Here are mean nearest-neighbour distance, density of states near the Fermi level, band gap and work function for 7 films with (11-20) faces that contain sulfur. None of these are measured. They were calculated with PBEsol in VASP 6.6.1.

```json
[
  {"crystal": "Ti2S2O(11-20)", "crystal structure": "P-6m2", "film": "6.7 Å", "mean nearest-neighbour distance (Å)": 2.15, "DOS within 0.2 eV of the Fermi level (states/eV per atom)": 0.62, "band gap (eV)": 0.00, "work function (eV)": 4.3},
  {"crystal": "Ti7Te2S5(11-20)", "crystal structure": "–", "film": "11 Å, Te at the surface", "mean nearest-neighbour distance (Å)": 2.47, "DOS within 0.2 eV of the Fermi level (states/eV per atom)": 0.75, "band gap (eV)": 0.00, "work function (eV)": 3.8},
  {"crystal": "RbSmS2(11-20)", "crystal structure": "R-3m", "film": "6.2 Å", "mean nearest-neighbour distance (Å)": 2.83, "DOS within 0.2 eV of the Fermi level (states/eV per atom)": 1.86, "band gap (eV)": 0.00, "work function (eV)": 3.7},
  {"crystal": "NaCu4S4(11-20)", "crystal structure": "P-3m1", "film": "3.8 Å", "mean nearest-neighbour distance (Å)": 2.19, "DOS within 0.2 eV of the Fermi level (states/eV per atom)": 0.28, "band gap (eV)": 0.00, "work function (eV)": 4.2},
  {"crystal": "NiS(11-20)", "crystal structure": "R3m", "film": "14.1 Å", "mean nearest-neighbour distance (Å)": 2.20, "DOS within 0.2 eV of the Fermi level (states/eV per atom)": 0.43, "band gap (eV)": 0.00, "work function (eV)": 5.3},
  {"crystal": "Ni2SeS(11-20)", "crystal structure": "P-6m2", "film": "7.0 Å", "mean nearest-neighbour distance (Å)": 2.22, "DOS within 0.2 eV of the Fermi level (states/eV per atom)": 1.08, "band gap (eV)": 0.00, "work function (eV)": 4.8},
  {"crystal": "Ni2TeS(11-20)", "crystal structure": "–", "film": "8 Å, S at the surface", "mean nearest-neighbour distance (Å)": 2.37, "DOS within 0.2 eV of the Fermi level (states/eV per atom)": 0.68, "band gap (eV)": 0.00, "work function (eV)": 5.2}
]
```

The largest mean nearest-neighbour distance in the table belongs to RbSmS2(11-20). The smallest belongs to Ti2S2O(11-20). Mean nearest-neighbour distance and density of states near the Fermi level tend to go together. Where the mean nearest-neighbour distance is larger, the density of states near the Fermi level is usually higher too. Compare Ti7Te2S5(11-20) with Ni2SeS(11-20). Ti7Te2S5(11-20) has the larger mean nearest-neighbour distance: 2.47 Å against 2.22 Å. Its density of states near the Fermi level is lower, though: 0.75 states/eV per atom against 1.08 states/eV per atom. The mean nearest-neighbour distance of NiS(11-20) is 2.20 Å. For Ni2SeS(11-20), it is 2.22 Å, nearly the same. But the density of states near the Fermi level values are 0.43 states/eV per atom and 1.08 states/eV per atom.